This page collects calculated maximum zone-centre phonon frequency without LO shift, formation energy and elastic constant C44 for 9 crystals with the cubic perovskite structure. The calculations used PBEsol as implemented in GPAW 26.7.0.

```
crystal	max. phonon at Γ, no LO shift (cm⁻¹)	formation energy (eV/atom)	C44 (GPa)
BaLiH3	932	-0.57	44.27
KMgF3	471	-3.29	45.02
CsSrI3	146	-1.82	3.21
CsGaCl3	179	-1.47	16.68
TiBiO3	546	-2.05	29.78
RbCdBr3	163	-1.33	9.56
KPbCl3	138	-1.44	3.19
TlPbI3	102	-0.63	1.62
CsPbBr3	92	-1.42	3.99
```

The maximum zone-centre phonon frequency without LO shift and the elastic constant C44 tend to rise together: where the maximum zone-centre phonon frequency without LO shift is higher, the elastic constant C44 is usually higher. Compare KPbCl3 and CsPbBr3: the maximum zone-centre phonon frequency without LO shift of KPbCl3 is higher (138 cm⁻¹ against 92 cm⁻¹), while its elastic constant C44 of 3.19 GPa is lower than the 3.99 GPa of CsPbBr3. The highest elastic constant C44 in the table belongs to KMgF3 (45.02 GPa), the lowest to TlPbI3 (1.62 GPa). The mean elastic constant C44 is 2.93 GPa for the 3 crystals that contain lead and 24.75 GPa for all others.